### Comparing films with (001) faces by electron affinity, band gap and ionisation energy

Here we collect 11 films with (001) faces and their electron affinity, band gap and ionisation energy. Every value was calculated with PBE+D3, using CP2K. The structures used here come from an earlier relaxation with PBEsol.

```
crystal	crystal structure	film	electron affinity (eV)	band gap (eV)	ionisation energy (eV)
Mg2ZnO3(001)	Immm	17.9 Å	2.80	1.4	4.184
Hg2P3Cl(001)	C2/c	3.7 Å	3.38	1.9	5.309
Mg5Zn2O7(001)	C2/m	13.2 Å	2.41	2.0	4.374
Na3PS4(001)	I-43m	13.8 Å	3.43	2.4	5.850
LaGaO3(001)	Pnma	5.5 Å	2.90	2.5	5.362
Al2O3(001)	C2/m	10.9 Å	4.01	2.7	6.703
MgSiO3(001)	C2/c	7.4 Å	2.97	3.0	5.985
BaI2(001)	Pnma	21.1 Å	1.76	3.5	5.290
LiAlO2(001)	P4_12_12	6.3 Å	2.56	3.9	6.457
KCl(001)	rock salt	9.4 Å	1.18	5.1	6.240
BaCl2(001)	Pnma	18.7 Å	1.49	5.1	6.606
```

On the whole, the ionisation energy and the band gap go up together: a higher ionisation energy tends to come with a larger band gap. Na3PS4(001) and BaI2(001) go the other way. Although the ionisation energy of Na3PS4(001) (5.850 eV) is higher than that of BaI2(001) (5.290 eV), the band gap of Na3PS4(001) (2.4 eV) is smaller than that of BaI2(001) (3.5 eV). Al2O3(001) and KCl(001) are a further case. With an ionisation energy of 6.703 eV against 6.240 eV, Al2O3(001) has the higher ionisation energy, and still its band gap is smaller: 2.7 eV for Al2O3(001), 5.1 eV for KCl(001). Crystals that contain magnesium (3 of them) have a mean ionisation energy of 4.848 eV, compared with 5.977 eV for the others. Compare Al2O3(001) and BaCl2(001). Their ionisation energies are close, 6.703 eV and 6.606 eV, while their band gaps are clearly apart, 2.7 eV and 5.1 eV.